This entry collects the minimum direct gap and effective electron mass of 8 single layers. All values come from r2SCAN calculations run in GPAW 26.7.0.

```
crystal	minimum direct gap (eV)	electron mass (mₑ)
MgCl2	7.051	0.40
MgSn3O4	3.107	0.76
In2BrCl	2.852	0.38
MgSnP2S6	2.644	0.68
CdSn3O4	1.725	2.54
CdSnTe2	1.535	0.31
TiSn3S8	1.266	0.46
HfPtSe3S	1.061	0.44
```

Whatever the minimum direct gap, the effective electron mass varies without any evident dependence on it in this set. Of the crystals in the table, CdSn3O4 has the largest effective electron mass, at 2.54 mₑ, and CdSnTe2 has the smallest, at 0.31 mₑ.